**Calculated change in volume per atom, substitution energy, distance to the site's neighbours and density of states near the Fermi level of point defects in crystals that contain selenium**

Here we look at 20 point defects in crystals that contain selenium. Their change in volume per atom, substitution energy, distance to the site's neighbours and density of states near the Fermi level, as listed below, are results of calculations with PBEsol, performed in the unnamed plane-wave code.

| crystal | crystal structure | defect | change in volume (%) | substitution energy (eV) | mean distance to neighbours (Å) | DOS within 0.4 eV of the Fermi level (states/eV per atom) |
|---|---|---|---|---|---|---|
| Cu3AsSe4 | I-42m | S-doped, cell of 32 atoms | -1.0 | -0.2 | 2.2644 | 0.40 |
| CdSe | rock salt | Zn-doped, cell of 32 atoms | -0.2 | 0.2 | 2.7656 | 0.32 |
| NiCu2SnSe4 | I-4 | Bi-doped, cell of 32 atoms | 0.9 | 0.7 | 2.7463 | 0.61 |
| HgSn2Pb3Se6 | P-1 | Al-doped, cell of 36 atoms | -0.8 | -0.2 | 2.6900 | 0.18 |
| GaInSe3 | R32 | Zn-doped, cell of 30 atoms | -0.1 | 0.7 | 2.6407 | 0.45 |
| Cd4SeS3 | R-3m | Br-doped, cell of 32 atoms | 1.7 | -0.3 | 2.8847 | 0.06 |
| Cu3SbSe4 | I-42m | Si-doped, cell of 32 atoms | -2.6 | -0.9 | 2.3406 | 0.38 |
| PtTeSe | Cm | Sb-doped, cell of 27 atoms | 0.0 | 0.0 | 2.6654 | 0.34 |
| Ni2SeS | P-6m2 | B-doped, cell of 36 atoms | -1.3 | 0.9 | 2.0007 | 0.62 |
| Nb4VSe8 | P6_3/mmc | S-doped, cell of 26 atoms | -0.4 | -0.4 | 2.4362 | 0.41 |
| Ti5Se4 | I4/m | Hf-doped, cell of 27 atoms | 1.3 | 0.3 | 2.7050 | 0.73 |
| PdSe2 | Pa-3 | Mn-doped, cell of 24 atoms | -2.8 | -0.4 | 2.3712 | 0.58 |
| InAgSe2 | R-3m | Cl-doped, cell of 52 atoms | 0.3 | -0.9 | 2.8823 | 0.32 |
| Ir3Te4Se4 | P-1 | Br-doped, cell of 33 atoms | 0.4 | 0.3 | 2.7583 | 0.37 |
| CrNiSe2 | P-3m1 | N-doped, cell of 36 atoms | -1.6 | 0.9 | 2.3521 | 0.62 |
| Ag4TeSe5 | I4/m | Bi-doped, cell of 30 atoms | 1.9 | 0.4 | 2.9218 | 0.42 |
| CdCu2SnTe2Se2 | Fmm2 | Zn-doped, cell of 32 atoms | 1.5 | -0.3 | 2.5608 | 0.21 |
| K2Ag8Te3Se3 | Pmm2 | La-doped, cell of 32 atoms | -2.6 | -1.9 | 3.8247 | 0.22 |
| Bi2Se | P-3m1 | Te-doped, cell of 36 atoms | 0.9 | 0.3 | 3.2069 | 0.53 |
| CoSe | NiAs type | Sb-doped, cell of 36 atoms | 4.9 | 2.7 | 2.6567 | 0.92 |

The table suggests a connection between density of states near the Fermi level and substitution energy. Crystals with a higher density of states near the Fermi level usually show a higher substitution energy as well. The trend does not hold for Mn-doped PdSe2 and Br-doped Ir3Te4Se4. Although the density of states near the Fermi level of Mn-doped PdSe2 is higher (0.58 states/eV per atom compared with 0.37 states/eV per atom), its substitution energy of -0.4 eV is lower than the 0.3 eV of Br-doped Ir3Te4Se4. One more exception can be observed. Here Si-doped Cu3SbSe4 shows a higher density of states near the Fermi level than Al-doped HgSn2Pb3Se6, with 0.38 states/eV per atom against 0.18 states/eV per atom, while the substitution energy of Si-doped Cu3SbSe4 (-0.9 eV) is lower than that of Al-doped HgSn2Pb3Se6 (-0.2 eV). The 3 crystals that contain silver have a mean substitution energy of -0.8 eV, while the others have a mean of 0.3 eV. The substitution energy ranges from -1.9 eV for La-doped K2Ag8Te3Se3 to 2.7 eV for Sb-doped CoSe. We treat only neutral defects, and we compute their energies for atoms exchanged with the pure elements.